Using the unnamed code, PBEsol calculations were carried out for 8 point defects in crystals that contain carbon. The table holds their calculated distance to the site's neighbours, maximum gap near the Fermi level and change in volume per atom.

| crystal | crystal structure | defect | mean distance to neighbours (Å) | max. gap near the Fermi level (eV) | change in volume (%) |
|---|---|---|---|---|---|
| SnC | P6_3mc | 25% V, +0.8% biaxial strain in the (0001) plane | 2.06 | 0.5 | -5.154 |
| K2CO3 | C2/c | 12.5% B | 1.37 | 3.8 | 0.620 |
| MgCN2 | P6_3/mmc | Au-doped, cell of 72 atoms | 2.35 | 1.8 | 1.026 |
| TiSiC2 | R3m | Al-doped, cell of 28 atoms | 2.04 | 1.3 | 1.171 |
| LiH3C3N3ClO3 | R3m | Br-doped, cell of 56 atoms | 2.14 | 4.6 | 1.832 |
| Si3C5 | P-43m | Ge-doped, cell of 64 atoms | 1.92 | 0.6 | 2.523 |
| SrB2C2 | I4/mcm | Ge-doped, cell of 40 atoms | 1.82 | 0.3 | 3.140 |
| Al4CO4 | Cmc2_1 | 12.5% S | 2.21 | 1.8 | 5.010 |

Al4CO4 with 12.5% S had the largest change in volume per atom, at 5.010 %, and SnC with 25% V the smallest, at -5.154 %. Sorting by the maximum gap near the Fermi level did not bring the change in volume per atom into any clear order here.